Calculations with PBE in VASP yielded the density, mean nearest-neighbour distance and band gap of 8 crystals of space group Pmc2_1 that contain tellurium, which are listed below.

```
crystal     density (g/cm³)  mean nearest-neighbour distance (Å)  band gap (eV)
MgZnTe2                 4.5                               2.7138            1.5
BiSbTe3                 6.4                               2.9547            0.4
ZnCdTe2                 5.5                               2.7248            0.8
La2Te2BrCl              6.0                               3.1434            0.8
LiTeH                   3.2                               2.0692            2.1
ZnCuTe2                 5.8                               2.5885            0.0
Hf2TeSO10               4.5                               1.7296            1.6
AuPTeI                  6.7                               2.6522            0.0
```

For most of the crystals, a higher density goes together with a smaller band gap. One departure from the trend involves BiSbTe3 and ZnCuTe2: BiSbTe3 has the higher density of the two (6.4 g/cm³ versus 5.8 g/cm³) but the larger band gap (0.4 eV versus 0.0 eV).

Volumes obtained with PBE tend to exceed measured ones slightly, so the corresponding densities are expected to be somewhat low. It should be kept in mind that not all of these crystals are necessarily synthesisable. The calculations do not address this, and some of the structures are purely hypothetical.